## Calculated maximum zone-centre phonon frequency without LO shift, formation energy and volume per atom for crystals that contain scandium

We now look at 12 crystals that contain scandium. Their maximum zone-centre phonon frequency without LO shift, formation energy and volume per atom, as given below, come from PET-OMat-S calculations carried out in UPET 0.3.1.

| crystal | max. phonon at Γ, no LO shift (cm⁻¹) | formation energy (eV/atom) | volume per atom (Å³) |
|---|---|---|---|
| Li2ScTaRh4 (R-3m) | 416 | -0.587 | 14.6 |
| ScGeSbS4 (I-4m2) | 241 | -0.715 | 22.3 |
| ScHfNi4 (F-43m) | 341 | -0.502 | 13.7 |
| Sc2AlSb3 (P-6m2) | 251 | -0.493 | 25.5 |
| Sc2Nb2AgAu (Cm) | 269 | -0.121 | 19.4 |
| Sc3B5N8 (C2) | 1255 | -1.141 | 10.2 |
| ScInC3N6 (Cm) | 2106 | -0.327 | 12.0 |
| Sc2GeTe2Se2 (Imm2) | 237 | -0.971 | 26.8 |
| Y3Sc4InN8 (Pmmm) | 634 | -1.551 | 13.0 |
| LuSc2N3 (P-3m1) | 625 | -1.943 | 12.2 |
| Sc2AgS4 (I4/mmm) | 395 | -0.749 | 21.8 |
| SmScIr4 (F-43m) | 225 | -0.734 | 17.8 |

There is a general tendency for the volume per atom to be smaller in crystals whose maximum zone-centre phonon frequency without LO shift is higher. Not every pair follows this. Although Sc2AlSb3 has a higher maximum zone-centre phonon frequency without LO shift than SmScIr4 (251 cm⁻¹ against 225 cm⁻¹), its volume per atom is larger (25.5 Å³ against 17.8 Å³). Averaged over the 4 crystals that contain nitrogen, the maximum zone-centre phonon frequency without LO shift is 1155 cm⁻¹, compared with 297 cm⁻¹ for the remaining crystals.